For 18 crystals that contain cobalt, maximum atomic spin moments as calculated with HSEsol using VASP. Structures were relaxed beforehand with PBEsol. Mean atomic mass follows from the formula, not from the calculations.

```
crystal,mean atomic mass (u),max. spin moment of an atom (μB)
NaCoF4 (Cmmm),26.32,3.3
Li2Mn3CoO8 (R3m),26.12,2.9
KCoF3 (P4/mmm),31.01,2.8
CoF2 (rutile),32.31,2.8
CaCoSi2O6 (C2/c),25.12,2.7
Ca2ZnCoSi4O12 (C2),25.44,2.7
Zn5CoO6 (P3m1),40.15,2.7
CdCoO2 (P-4m2),50.84,2.7
Li6CoCl8 (Fm-3m),25.61,2.6
Li2CoSe2 (P-4m2),46.15,2.5
Li2CoSnS4 (I-42m),39.97,2.5
CoAg2SnS4 (I-42m),65.20,2.4
CoCu2SnS4 (Fmm2),54.12,2.4
CoCu2SnSe4 (Fmm2),77.58,2.4
ZrCo2Sn (Heusler),81.95,1.4
CoSi (CsCl type),43.51,1.0
La2CoSiO6 (P4/mmm),46.08,0.9
Co3GeSnS2 (R-3m),61.75,0.5
```

Crystals with a higher mean atomic mass mostly have a smaller maximum atomic spin moment. NaCoF4 and CaCoSi2O6 go against this. NaCoF4 has the higher mean atomic mass (26.32 u against 25.12 u) but a larger maximum atomic spin moment (3.3 μB against 2.7 μB).

Likewise, CoF2 has a higher mean atomic mass than Li6CoCl8 (32.31 u against 25.61 u) but a larger maximum atomic spin moment (2.8 μB against 2.6 μB). Mean atomic mass hardly separates Li2CoSe2 and La2CoSiO6 (46.15 u, 46.08 u), but maximum atomic spin moment does (2.5 μB, 0.9 μB). NaCoF4 has the largest maximum atomic spin moment (3.3 μB), and Co3GeSnS2 has the smallest maximum atomic spin moment (0.5 μB). Mean maximum atomic spin moment: 3.0 μB for the 3 crystals that contain fluorine, 2.2 μB for the rest.